We calculate the shear modulus and Poisson's ratio of 13 crystals of space group C2 that contain oxygen with MACE-MPA-0 in MACE 0.3.16 and collect the values in the table below. The mean atomic mass does not come from the calculations. It follows from the formula.

```
crystal,shear modulus (GPa),mean atomic mass (u),Poisson's ratio
AuBiP2O7,20,52.7,0.35
Si3C2O10,26,17.9,0.16
ZrSi2GeO8,17,29.0,0.10
Li4C2SO5,21,13.7,0.26
Lu2Y2S5O,27,70.4,0.34
YScSi2O7,64,27.5,0.30
Si3Se2O4,30,34.0,0.31
Al2Ag2SO3,25,43.7,0.35
Na2AlGaSi4O12,71,22.4,0.25
V2MnCdO7,28,34.7,0.36
Tl3Cu5O4,4,82.9,0.44
Li4ZrHfO6,65,32.8,0.24
SnC3O8,53,23.6,0.23
```

A higher mean atomic mass tends to go with a higher Poisson's ratio. ZrSi2GeO8 and Li4C2SO5 go against this tendency: ZrSi2GeO8 has the higher mean atomic mass (29.0 u against 13.7 u), yet its Poisson's ratio is lower (0.10 against 0.26). The mean Poisson's ratio is 0.22 for the 5 crystals that contain silicon and 0.32 for all others.